A table of elastic constant C12, density and mean nearest-neighbour distance for crystals that contain arsenic

Using VASP with PBE+D3(BJ), the elastic constant C12, density and mean nearest-neighbour distance were calculated for 15 crystals that contain arsenic, and the table below gives the values.

```
crystal,C12 (GPa),density (g/cm³),mean nearest-neighbour distance (Å)
AsI3 (P-31m),9,5.16,2.87
AsI3 (R-3),9,5.22,2.83
ScAsTe2Se (R3m),26,5.90,2.78
ZnCdAsI (P3m1),32,5.40,2.60
MoAsBr (R3m),36,7.03,2.57
Al4Sb3As (P-43m),44,4.14,2.56
Al2BiAs (P-4m2),22,5.17,2.56
Mg2AsBr (R3m),38,3.03,2.55
Al2SbAs (P3m1),42,4.02,2.52
TiAsCl (P3m1),24,4.29,2.50
AlAs (wurtzite),51,3.72,2.45
PtAs2 (Pa-3),69,10.65,2.45
As3P (R-3m),43,5.35,2.41
InBAsN (P-6m2),148,4.88,2.01
LiAsNF (R3m),84,3.93,1.89
```

A tendency can be seen for the mean nearest-neighbour distance to be smaller in crystals whose elastic constant C12 is higher. Against this trend, Al4Sb3As has a higher elastic constant C12 than TiAsCl (44 GPa and 24 GPa), but a mean nearest-neighbour distance that is larger, 2.56 Å as opposed to 2.50 Å. Likewise, ZnCdAsI has a higher elastic constant C12 than Al2BiAs (32 GPa versus 22 GPa), while its mean nearest-neighbour distance is larger, with 2.60 Å for ZnCdAsI against 2.56 Å for Al2BiAs. The 3 crystals that contain iodine have a mean elastic constant C12 of 17 GPa, the others one of 52 GPa.